## Calculated maximum atomic spin moment and density of states near the Fermi level for point defects in crystals that contain iron

The table lists the maximum atomic spin moment and density of states near the Fermi level of 18 point defects in crystals that contain iron. All values were calculated with r2SCAN in VASP. Before these calculations, the structures had been relaxed with PBEsol.

```
crystal	crystal structure	defect	max. spin moment of an atom (μB)	DOS within 0.4 eV of the Fermi level (states/eV per atom)
MnAl2FeRh4	P4/mmm	Mn-on-Al antisite (site 2 of 2), cell of 32 atoms	3.85	0.253
LaFeO3	R-3c	25% Cd	3.65	0.289
FeNiB2	C2/m	Fe-on-Ni antisite, cell of 24 atoms	1.40	0.441
VFeRu2	Heusler	12.5% Ta	3.31	0.516
Fe5SiB2	I4/mcm	Al-doped, cell of 32 atoms	2.47	0.550
Fe3Ge	P6_3/mmc	Ni-doped, cell of 24 atoms	2.54	0.552
FeNi3	Cu3Au type	Rh-doped, cell of 32 atoms	3.16	0.594
FeBi2	I4/mcm	Cd-doped, cell of 24 atoms	2.82	0.597
Fe3Sn	P6_3/mmc	Fe-on-Sn antisite, cell of 24 atoms	3.06	0.605
FeCo2B	Pnma	25% Mn	3.20	0.614
ZrFe2	cubic Laves	Pt-doped, cell of 24 atoms	2.30	0.652
Fe5Co2Ni3	P4/mmm	20% Zn	2.90	0.670
FeNiPt	P3m1	25% Ga	3.07	0.734
FeCoPd	Imm2	Pd-on-Co antisite, cell of 27 atoms	3.06	0.735
AlFe3	Fm-3m	25% Sn	2.63	0.739
FePd3	Cu3Au type	Au-doped, cell of 32 atoms	3.50	0.752
FeCo4Ni3	P3m1	25% Ga	2.60	0.865
Fe	hcp	Cu-doped, cell of 36 atoms	2.62	0.978
```

In this table, no clear relation is seen between density of states near the Fermi level and maximum atomic spin moment. A mean maximum atomic spin moment of 2.36 μB is obtained for the 3 crystals that contain boron. The remaining crystals give 3.00 μB.